# Maximum zone-centre phonon frequency without LO shift, minimum optical phonon frequency and Young's modulus for a set of crystals of space group C2

The table lists the maximum zone-centre phonon frequency without LO shift, minimum optical phonon frequency and Young's modulus of 11 crystals of space group C2, calculated with PET-OMAD-S in UPET 0.3.1.

| crystal | max. phonon at Γ, no LO shift (cm⁻¹) | min. optical phonon at Γ (cm⁻¹) | Young's modulus (GPa) |
|---|---|---|---|
| Si2GeSn3N8 | 903.0 | 79.77 | 174.49 |
| V2AgBiO7 | 879.9 | 56.34 | 56.15 |
| CsRbTiI3Br3 | 260.1 | 11.80 | 13.13 |
| YSc6GaN8 | 670.7 | 82.59 | 326.61 |
| HfTiSi2Ge2 | 357.4 | 115.61 | 212.68 |
| Nb6As5P | 349.2 | 104.95 | 201.09 |
| V2CuBiO7 | 820.5 | 40.62 | 67.46 |
| Cd6TeSe3S2 | 270.5 | 39.77 | 42.61 |
| Li2In2Te3S | 376.0 | 48.51 | 31.48 |
| Si3Ge3N8 | 906.8 | 176.94 | 302.75 |
| TiNbSi2Ge2 | 362.6 | 140.07 | 251.73 |

A higher Young's modulus is, for most entries, accompanied by a higher minimum optical phonon frequency. Compared with HfTiSi2Ge2, YSc6GaN8 combines a higher Young's modulus (326.61 GPa versus 212.68 GPa) with a lower minimum optical phonon frequency (82.59 cm⁻¹ versus 115.61 cm⁻¹), contrary to the tendency stated above. The Young's modulus ranges from 13.13 GPa for CsRbTiI3Br3 to 326.61 GPa for YSc6GaN8.